The table lists the transverse speed of sound and lattice parameter c of 12 crystals of space group Pmm2 that contain tungsten, calculated with SevenNet-l3i5 in SevenNet 0.13.0.

\begin{tabular}{lrr}
\hline
crystal & transverse speed of sound (km/s) & c (Å) \\
\hline
VWCN & 3.98 & 4.921 \\
Ti2VWSi4 & 3.11 & 5.009 \\
TaWCN & 3.08 & 5.018 \\
Ti2WMoSi4 & 2.96 & 5.131 \\
VWN2 & 2.94 & 4.894 \\
HfTi2WSi4 & 2.89 & 5.195 \\
Ti2NbCo8W & 2.72 & 6.708 \\
WMoN2 & 2.62 & 4.991 \\
TiTaW2Si4 & 2.33 & 5.122 \\
HfTiW2Si4 & 2.27 & 5.233 \\
AgIrW2 & 1.89 & 4.987 \\
PtIrW2 & 1.65 & 4.920 \\
\hline
\end{tabular}

The transverse speed of sound and the lattice parameter c vary here without a clear connection. Crystals that contain vanadium, 3 in number, average 3.34 km/s in transverse speed of sound. The remaining ones average 2.49 km/s.